## Crystals that contain platinum: Fermi velocity and mean nearest-neighbour distance

Set: 8 crystals that contain platinum. Quantities: Fermi velocity and mean nearest-neighbour distance. Source: LDA calculations in GPAW.

| crystal | structure | mean Fermi velocity (×10⁵ m/s) | mean nearest-neighbour distance (Å) |
|---|---|---|---|
| Al3Pt | P-6m2 | 7.2 | 2.633 |
| LiMgPtSn | F-43m | 9.9 | 2.750 |
| TiAlCuPt | F-43m | 2.6 | 2.614 |
| PtSn | CsCl type | 7.5 | 2.855 |
| MgPtSb | half-Heusler | 8.2 | 2.692 |
| Li2GaPt | F-43m | 8.9 | 2.573 |
| AlPt3 | Cu3Au type | 3.9 | 2.721 |
| Ag3Pt | Cmmm | 8.1 | 2.792 |

Top of the range in Fermi velocity: LiMgPtSn, 9.9 ×10⁵ m/s. Bottom: TiAlCuPt, 2.6 ×10⁵ m/s. The mean nearest-neighbour distance gives no useful guide to the Fermi velocity for these crystals. Among the 3 crystals that contain aluminium, the mean Fermi velocity is 4.6 ×10⁵ m/s. Among the others it is 8.5 ×10⁵ m/s.